A worked example: shear modulus, elastic constant C12, mean nearest-neighbour distance and Poisson's ratio in crystals that contain zinc

We calculated the shear modulus, elastic constant C12, mean nearest-neighbour distance and Poisson's ratio of 6 crystals that contain zinc with LDA, running the calculations in VASP 6.6.1. The table gathers the results.

| crystal | shear modulus (GPa) | C12 (GPa) | mean nearest-neighbour distance (Å) | Poisson's ratio |
|---|---|---|---|---|
| Mg3ZnO4 (R-3m) | 113.0 | 104.2 | 2.0821 | 0.2445 |
| TiZn (CsCl type) | 60.0 | 123.9 | 2.6561 | 0.3112 |
| ZnAg (CsCl type) | 30.1 | 128.4 | 2.6675 | 0.3947 |
| ZnAu (CsCl type) | 23.7 | 155.7 | 2.6862 | 0.4288 |
| MgZnSe2 (P3m1) | 20.2 | 47.3 | 2.4488 | 0.3478 |
| Li3Zn (Fm-3m) | 10.4 | 27.2 | 2.6811 | 0.3382 |

There is a tendency here, though not a strict law. A larger mean nearest-neighbour distance generally goes with a higher Poisson's ratio. Not every pair follows this rule. TiZn has a larger mean nearest-neighbour distance than MgZnSe2 (2.6561 Å against 2.4488 Å), yet its Poisson's ratio is lower: 0.3112 against 0.3478. Even with nearly equal mean nearest-neighbour distance, at 2.6561 Å for TiZn and 2.6675 Å for ZnAg, the two crystals differ clearly in Poisson's ratio, which is 0.3112 and 0.3947.